The values in the table below are the outward shift of the neighbours and defect formation energy of 10 point defects in crystals that contain boron, calculated with MACE-MPA-0 using MACE.

```
crystal	crystal structure	defect	mean outward shift of neighbours (Å)	defect formation energy (eV)
AlBAs2	P-4m2	Al-on-B antisite, cell of 32 atoms	0.28	-1.3
B2PN	P3m1	P-on-N antisite, cell of 36 atoms	0.23	1.1
AlGaB2P4	P3m1	Al-on-B antisite (site 1 of 2), cell of 32 atoms	0.22	-0.7
GaBSb2	R3m	Sb-on-Ga antisite, cell of 28 atoms	0.20	0.8
BPO4	I-4	P-on-B antisite, cell of 30 atoms	0.11	4.6
RuB2	Pmmn	Ru vacancy, cell of 23 atoms	-0.02	2.9
CrB	Cmcm	Cr vacancy, cell of 23 atoms	-0.04	2.9
BSb	–	B vacancy, sheet, cell of 31 atoms	-0.19	0.3
GaInBP3	P3m1	B vacancy, cell of 23 atoms	-0.29	-0.1
B2TeS2	–	B-on-Te antisite, sheet, cell of 35 atoms	-0.80	-1.7
```

Sorting the table by defect formation energy does not bring the outward shift of the neighbours into any recognisable order. Of all the crystals in the table, the P-on-B antisite in BPO4 has the highest defect formation energy, at 4.6 eV, while the B-on-Te antisite in B2TeS2 has the lowest, at -1.7 eV. The defects are all neutral, and their energies refer to atoms exchanged with the pure elements.